### Densities of crystals that contain lutetium: calculated values

Please find below the densities of 7 crystals that contain lutetium, which I calculated with MACE-MPA-0 in MACE 0.3.16. The column for mean atomic mass requires no calculation, since it follows from the formula.

```
crystal,structure,density (g/cm³),mean atomic mass (u)
LuZr,P-6m2,8.524,133
Lu3AlN,Pm-3m,9.400,113
LuGa3,Cu3Au type,8.556,96
LaLuO3,P2_1/m,8.220,72
La3LuCl4O4,I4mm,5.790,66
Lu2AlGaS5O,Cm,5.195,62
LuAlO3,P-3m1,7.638,50
```

Crystals with a higher density tend, on the whole, to have a higher mean atomic mass as well. An exception can be seen in Lu3AlN, whose density (9.400 g/cm³) is higher than that of LuZr (8.524 g/cm³), while its mean atomic mass (113 u) is lower than that of LuZr (133 u). Density is the mean atomic mass over the volume per atom. For LuZr the mean atomic mass is the larger, but so is the volume per atom, 25.9 Å³ against 20.0 Å³ for Lu3AlN, and the volume wins. That is why LuZr is the less dense crystal. Although the density of LuZr and that of LuGa3 are almost equal, at 8.524 g/cm³ and 8.556 g/cm³, their mean atomic mass differs clearly: 133 u against 96 u. Of the crystals in the table, Lu3AlN has the highest density, at 9.400 g/cm³, and Lu2AlGaS5O has the lowest density, at 5.195 g/cm³.